**Calculated net spin moment per atom and formation energy of crystals that contain niobium**

The table below lists the calculated net spin moment per atom and formation energy of 7 crystals that contain niobium, obtained with PBEsol in VASP. Only the mean atomic mass is not computed here. It is fixed by the formula of each crystal.

```
crystal            net moment per atom (μB)  mean atomic mass (u)  formation energy (eV/atom)
Nb3CrN4 (C2/m)                         0.29                 48.34                     -1.0293
TaNbVO6 (C2/m)                         0.27                 46.75                     -2.6710
TaNbMnO6 (P4_2nm)                      0.56                 47.20                     -2.5485
Nb2CrCN2 (Immm)                        0.33                 46.31                     -0.7872
HfNbV2O8 (Pmmm)                        0.24                 41.77                     -2.7668
TiNbAl2Co8 (P3m1)                      0.38                 55.52                     -0.3221
ErNb (WC type)                         1.31                130.08                      0.4194
```

Looking down the table, the crystals with a larger net spin moment per atom mostly show a higher formation energy as well. Not every crystal follows this pattern. Compare TaNbMnO6 and Nb2CrCN2, whose net spin moment per atom values are 0.56 μB and 0.33 μB, respectively. Although the net spin moment per atom of TaNbMnO6 is larger, its formation energy (-2.5485 eV/atom) is lower than that of Nb2CrCN2 (-0.7872 eV/atom).

It is worth keeping in mind that such calculations say nothing about whether every one of these crystals can be made. Some are known only on paper.